## Results for point defects in crystals that contain indium: change in volume per atom and distance to the site's neighbours

For 10 point defects in crystals that contain indium, change in volume per atom and distance to the site's neighbours were calculated with PBEsol using VASP 6.6.1. The results are given below.

```
crystal     crystal structure                      defect  change in volume (%)  mean distance to neighbours (Å)
In3SbAsP                 Imm2  Si-doped, cell of 30 atoms                  −2.1                           2.5595
Y2ScInN4                I-4m2  Mg-doped, cell of 32 atoms                  −0.7                           2.3423
NaInSe2                  R-3m  Hg-doped, cell of 28 atoms                   0.1                           2.8118
In5SbAs4                   Cm                    6.67% Pb                   1.5                           2.7909
AlGaIn2N4                P3m1  Pb-doped, cell of 48 atoms                   0.9                           2.2146
GaIn2Sb2As               P3m1  Si-doped, cell of 36 atoms                  −1.6                           2.5098
In5AsP2N2               I-4m2                      10% Sn                   0.7                           2.4997
GaInO3                    R32   W-doped, cell of 40 atoms                   0.3                           2.0654
Ga4In2AsP5                 Pm                      20% Ge                   2.2                           2.4748
AlGaIn2As4                I-4  Be-doped, cell of 32 atoms                  −1.8                           2.2768
```

Within this set, change in volume per atom does not follow distance to the site's neighbours in any clear way. Si-doped GaIn2Sb2As and In5AsP2N2 with 10% Sn have nearly the same distance to the site's neighbours (2.5098 Å and 2.4997 Å) but clearly different changes in volume per atom (−1.6 % and 0.7 %). The change in volume per atom ranges from −2.1 % for Si-doped In3SbAsP to 2.2 % for Ga4In2AsP5 with 20% Ge.